Calculations with MACE-MPA-0+D3(BJ) in MACE 0.3.16 give the density and volume per atom of the 10 crystals that contain oxygen listed here.

| crystal | density (g/cm³) | volume per atom (Å³) |
|---|---|---|
| SiO2 (Imma) | 1.782 | 18.668 |
| Si2GeSnO8 (P3m1) | 2.530 | 20.538 |
| Li2GeO3 (Cmc2_1) | 3.466 | 10.742 |
| SiO2 (fluorite) | 4.241 | 7.842 |
| TiO2 (P2_1/c) | 4.568 | 9.677 |
| MgZn3O4 (Amm2) | 4.686 | 12.600 |
| Zr3HfO8 (Immm) | 6.176 | 12.999 |
| SrSnO3 (P4/mbm) | 6.279 | 13.453 |
| LuTaO4 (P-4m2) | 10.632 | 10.931 |
| Au2O3 (Fdd2) | 10.777 | 13.618 |

No consistent pattern links the volume per atom to the density in these data. The density of a crystal follows from two numbers: the mean atomic mass and the volume per atom. Dividing the first, in u, by the second, in Å³, and multiplying by 1.6605 gives g/cm³. A similar volume per atom does not guarantee a similar density. SrSnO3 (13.453 Å³) and Au2O3 (13.618 Å³) are close in volume per atom, yet their density is 6.279 g/cm³ and 10.777 g/cm³. The largest volume per atom in the table belongs to Si2GeSnO8 (20.538 Å³), the smallest to SiO2 (fluorite) (7.842 Å³).